### Grüneisen parameter, density and heat capacity at 300 K of crystals that contain sodium

Each row is one of 9 crystals that contain sodium, and the columns give its Grüneisen parameter, density and heat capacity at 300 K as calculated with PET-OMAD-S using UPET.

| crystal | structure | Grüneisen parameter at 300 K | density (g/cm³) | isobaric heat capacity at 300 K (J/(K·mol of atoms)) |
|---|---|---|---|---|
| NaNbO3 | R-3 | 1.18 | 4.2 | 19.81 |
| NaLi3S2 | Pn-3m | 1.23 | 1.7 | 22.71 |
| NaLi5 | P-62m | 0.63 | 0.7 | 23.56 |
| NaLaS2 | R-3m | −0.12 | 3.8 | 23.82 |
| NaYS2 | R-3m | 1.97 | 3.3 | 24.24 |
| NaInSi | P4/nmm | 1.45 | 3.8 | 24.61 |
| K7NaS4 | P-43m | 1.47 | 1.9 | 25.05 |
| Na4Br3Cl | Pm-3m | 1.71 | 3.0 | 25.80 |
| Na4ICl3 | Pm-3m | 1.87 | 2.7 | 26.05 |

Among these crystals, NaNbO3 has the lowest heat capacity at 300 K (19.81 J/(K·mol of atoms)) and Na4ICl3 the highest (26.05 J/(K·mol of atoms)). Crystals with a higher heat capacity at 300 K mostly have a larger Grüneisen parameter as well. One pair that goes against it is NaLaS2 (heat capacity at 300 K 23.82 J/(K·mol of atoms), Grüneisen parameter -0.12) and NaNbO3 (heat capacity at 300 K 19.81 J/(K·mol of atoms), Grüneisen parameter 1.18). NaLaS2 has the higher heat capacity at 300 K, yet its Grüneisen parameter is smaller. Likewise, K7NaS4 has a higher heat capacity at 300 K than NaYS2 (25.05 J/(K·mol of atoms) and 24.24 J/(K·mol of atoms)), while its Grüneisen parameter is smaller (1.47 and 1.97).